**Computed electron affinity, ionisation energy and band gap across single layers**

For each of 11 single layers, the electron affinity, ionisation energy and band gap were calculated with PBE, using VASP, and are entered in the table. Before these runs the structures were relaxed with a different method, PBE+D3(BJ).

| crystal | electron affinity (eV) | ionisation energy (eV) | band gap (eV) |
|---|---|---|---|
| V2WMoO10 | 5.462 | 5.8 | 0.29 |
| ZrHfSe4 | 5.092 | 5.5 | 0.39 |
| TiPtSnSe6 | 4.835 | 5.3 | 0.47 |
| TiSe2 | 5.561 | 6.1 | 0.49 |
| TiPbI3Cl3 | 5.124 | 6.3 | 1.19 |
| ZrSnN2Cl2 | 5.652 | 7.1 | 1.40 |
| PtSnSe4 | 4.468 | 5.9 | 1.42 |
| NbS2Cl2 | 3.974 | 5.6 | 1.64 |
| Hg6Si2O7 | 3.459 | 5.6 | 2.19 |
| CdI2 | 3.838 | 6.3 | 2.44 |
| ZnCdCl4 | 3.740 | 7.8 | 4.10 |

In crystals whose band gap is larger, the electron affinity is mostly smaller. Compare ZrSnN2Cl2 with ZrHfSe4: ZrSnN2Cl2 has the larger band gap (1.40 eV against 0.39 eV) but the larger electron affinity (5.652 eV against 5.092 eV). TiPbI3Cl3 and TiPtSnSe6 likewise break the pattern. Although the band gap of TiPbI3Cl3 is larger (1.19 eV against 0.47 eV), its electron affinity is larger (5.124 eV against 4.835 eV). ZrSnN2Cl2 and PtSnSe4 have nearly the same band gap (1.40 eV and 1.42 eV) but clearly different electron affinities (5.652 eV and 4.468 eV). ZrSnN2Cl2 has the largest electron affinity, at 5.652 eV. Hg6Si2O7 has the smallest, at 3.459 eV. Taking only the 3 crystals that contain titanium gives a mean electron affinity of 5.173 eV. All other entries give 4.461 eV.